Ionisation energy, electron affinity and minimum direct gap of films that contain magnesium

We look at the ionisation energy, electron affinity and minimum direct gap of 6 films that contain magnesium. The numbers are calculated, not measured. The method is vdW-DF2, and the program is SIESTA 5.4.2. The crystal structures were relaxed beforehand with PBEsol.

\begin{tabular}{lrrrrr}
\hline
crystal & crystal structure & film & ionisation energy (eV) & electron affinity (eV) & minimum direct gap (eV) \\
\hline
Mg2SiSnO6(100) & – & 10 Å, Sn at the surface & 6.7 & 4.374 & 2.3 \\
Mg2TiSiO6(100) & – & 10 Å, Ti at the surface & 7.0 & 3.998 & 3.0 \\
MgSiO3(100) & – & 10 Å, Si at the surface & 6.8 & 3.600 & 3.2 \\
Mg5ZnO6(100) & C2/m & 19.0 Å & 5.2 & 1.723 & 3.7 \\
MgGeO3(001) & C2/c & 5.1 Å & 6.8 & 4.105 & 2.9 \\
Mg2SiGeO6(100) & – & 10 Å, Ge at the surface & 7.0 & 4.398 & 2.6 \\
\hline
\end{tabular}

The minimum direct gap is largest for Mg5ZnO6(100) (3.7 eV). It is smallest for Mg2SiSnO6(100) (2.3 eV). Crystals with a larger electron affinity mostly have a smaller minimum direct gap. This is a tendency, not a strict rule. Mg2SiGeO6(100) and Mg2SiSnO6(100) do not fit the tendency. Mg2SiGeO6(100) has a larger electron affinity (4.398 eV, against 4.374 eV for Mg2SiSnO6(100)). Its minimum direct gap is larger all the same (2.6 eV, against 2.3 eV).